The values in the table below are the ionisation energy and mean nearest-neighbour distance of 12 films that contain cadmium, calculated with PBEsol using VASP.

| crystal | crystal structure | film | ionisation energy (eV) | mean nearest-neighbour distance (Å) |
|---|---|---|---|---|
| Zn2Cd2TeS3(11-20) | – | 8 Å, Te at the surface | 5.8 | 2.37 |
| Cd2PI(11-20) | P3m1 | 4.3 Å | 5.7 | 2.54 |
| Zn4CdS5(11-20) | R3m | 7.7 Å | 6.0 | 2.29 |
| CdPb3Te4(100) | C2/m | 14.6 Å | 4.2 | 2.98 |
| Cd2Pb3Te2S3(11-20) | R3m | 4.2 Å | 5.0 | 2.66 |
| MgZnCd3Te5(11-20) | R3m | 9.0 Å | 5.4 | 2.71 |
| ZnCd4Te5(11-20) | R3m | 9.1 Å | 5.3 | 2.72 |
| Mg4CdS5(100) | I-4m2 | 4.0 Å | 6.3 | 2.37 |
| ZnCdTeSe(11-20) | P3m1 | 4.3 Å | 5.8 | 2.48 |
| Zn3Cd2Te2S3(11-20) | R3m | 4.1 Å | 5.8 | 2.35 |
| Cd5TeSe2S2(100) | I-4m2 | 4.3 Å | 5.4 | 2.53 |
| CdSnO3(0001) | R-3 | 20.0 Å | 6.4 | 2.09 |

No crystal in the table has a mean nearest-neighbour distance above that of CdPb3Te4(100), which is 2.98 Å, or below that of CdSnO3(0001), which is 2.09 Å. The ionisation energy tends to move opposite to the mean nearest-neighbour distance, in the sense that crystals whose mean nearest-neighbour distance is larger mostly have a lower ionisation energy. An example that does not follow the pattern is Mg4CdS5(100), whose mean nearest-neighbour distance of 2.37 Å exceeds the 2.35 Å of Zn3Cd2Te2S3(11-20), while the ionisation energy of Mg4CdS5(100) (6.3 eV) is higher than that of Zn3Cd2Te2S3(11-20) (5.8 eV).